For 11 crystals with the antifluorite structure, the table gives the Fermi velocity and volume per atom as calculated with MS2 in GPAW. The mean atomic mass requires no calculation of the crystal. It follows from the formula alone.

| crystal | mean Fermi velocity (×10⁵ m/s) | mean atomic mass (u) | volume per atom (Å³) |
|---|---|---|---|
| Rh2As | 8.302 | 93.6 | 15.321 |
| In2Cu | 12.775 | 97.7 | 20.168 |
| Al2Pt | 10.100 | 83.0 | 17.171 |
| Ga2Au | 11.488 | 112.1 | 18.687 |
| Al2Cu | 11.624 | 39.2 | 15.739 |
| Sn2C | 7.449 | 83.1 | 20.355 |
| Rh2Sb | 7.544 | 109.2 | 17.788 |
| Rh2P | 9.016 | 78.9 | 13.971 |
| In2Au | 12.027 | 142.2 | 22.890 |
| Cu2C | 6.809 | 46.4 | 9.989 |
| Al2Au | 11.180 | 83.6 | 18.136 |

The largest volume per atom in the table belongs to In2Au, the smallest volume per atom to Cu2C. Crystals with a higher mean atomic mass tend to have a larger volume per atom as well, though not without exception. Rh2Sb and Sn2C go against this tendency: Rh2Sb has the higher mean atomic mass of the two (109.2 u against 83.1 u), yet its volume per atom, 17.788 Å³, is smaller than that of Sn2C, 20.355 Å³. Among the crystals, 3 contain gold. Their volumes per atom average 19.904 Å³, those of the others 16.313 Å³. The series Al2Au 18.136 Å³, Ga2Au 18.687 Å³, In2Au 22.890 Å³ replaces one element by the next one down its group, and each replacement raises the volume per atom.